Crystals of space group Cmmm, density and minimum optical phonon frequency

The table below lists 10 crystals of space group Cmmm with their density and minimum optical phonon frequency. All values were calculated with PET-MAD-S 1.6 in UPET.

\begin{tabular}{lrr}
\hline
crystal & density (g/cm³) & min. optical phonon at Γ (cm⁻¹) \\
\hline
Si3GeO8 & 4.8 & 217.57 \\
TaWSi4 & 9.6 & 163.55 \\
TiAl6W & 5.4 & 141.18 \\
TaNb3Ru4 & 11.3 & 81.60 \\
LuSc2F9 & 3.5 & 13.37 \\
YAl2GaN4 & 5.4 & -27.20 \\
TiTaSi2 & 7.8 & -83.35 \\
Zr2TiNbN4 & 7.0 & -90.28 \\
TaNbSi2 & 8.7 & -120.99 \\
VGaS4 & 3.7 & -127.03 \\
\hline
\end{tabular}

The highest minimum optical phonon frequency in the table belongs to Si3GeO8, with 217.57 cm⁻¹, and the lowest to VGaS4, with -127.03 cm⁻¹. Knowing the minimum optical phonon frequency of a crystal here does not tell you much about its density.

In this table, imaginary phonon frequencies are listed as negative values. If you see one, the structure is not stable in the form it was computed in.